For 10 crystals that contain nitrogen, the refractive index, effective hole mass and minimum direct gap listed here were obtained from calculations with PBEsol, carried out in VASP.

| crystal | long-wavelength refractive index | hole mass (mₑ) | minimum direct gap (eV) |
|---|---|---|---|
| ScInN2 (Pmm2) | 3.1 | 0.56 | 1.381 |
| Sc3GaN4 (P-43m) | 2.6 | 2.34 | 1.947 |
| Al2InBN4 (P-42m) | 2.4 | 0.52 | 1.983 |
| ScGaB2N4 (Cm) | 2.6 | 1.20 | 2.053 |
| LuSc3N4 (P-43m) | 2.6 | 1.62 | 2.271 |
| CuCSN (P6_3mc) | 2.2 | 0.72 | 2.295 |
| MgGeN2 (I-42d) | 2.3 | 0.53 | 2.596 |
| Al2GaN3 (Immm) | 2.4 | 0.71 | 2.802 |
| ZnSiN2 (Pna2_1) | 2.3 | 1.18 | 3.610 |
| Si3N4 (P6_3/m) | 2.1 | 1.00 | 4.383 |

The values of refractive index lie between 2.1, found for Si3N4, and 3.1, found for ScInN2. A tendency is apparent: the refractive index is mostly lower in those crystals where the minimum direct gap is larger. Compare LuSc3N4 and Al2InBN4: the minimum direct gap is larger for LuSc3N4 (2.271 eV against 1.983 eV), whereas the refractive index of LuSc3N4 is higher (2.6 against 2.4). This does not follow the tendency. Taking separately the 4 crystals that contain scandium, one obtains a mean refractive index of 2.7. The remaining crystals give 2.3.